### Films that contain gold: calculated mean nearest-neighbour distance, surface energy and density of states near the Fermi level

This table summarises the mean nearest-neighbour distance, surface energy and density of states near the Fermi level of 10 films that contain gold. Each value comes from a PBE calculation run in VASP 6.6.1.

\begin{tabular}{lrrrrr}
\hline
crystal & crystal structure & film & mean nearest-neighbour distance (Å) & surface energy (J/m²) & DOS within 0.2 eV of the Fermi level (states/eV per atom) \\
\hline
AuBi2(111) & fluorite & 12.3 Å & 3.052 & 0.421 & 0.598 \\
Mg3Au(0001) & P6\_3/mmc & 8.5 Å & 2.785 & 0.840 & 0.389 \\
AuPt(10-10) & R-3m & 5.8 Å & 2.740 & 1.250 & 1.036 \\
NiAuSn2(11-20) & P-3m1 & 4.2 Å & 2.588 & 0.692 & 0.432 \\
SrAu2(11-20) & P6/mmm & 7.2 Å & 2.931 & 0.704 & 0.294 \\
In4CoAu(11-20) & R-3m & 9.1 Å & 2.654 & 0.718 & 0.696 \\
CoAuSi2(010) & Pmc2\_1 & 18.1 Å & 2.332 & 1.350 & 0.519 \\
Ca6MgAu(100) & C2/m & 17.7 Å & 3.052 & 0.436 & 1.012 \\
AuPd(11-20) & R-3m & 7.2 Å & 2.776 & 1.256 & 0.768 \\
Au5Pt(100) & C2/m & 14.2 Å & 2.883 & 0.794 & 0.401 \\
\hline
\end{tabular}

No clear trend links the density of states near the Fermi level to the surface energy across this set. The density of states near the Fermi level ranges from 0.294 states/eV per atom for SrAu2(11-20) to 1.036 states/eV per atom for AuPt(10-10).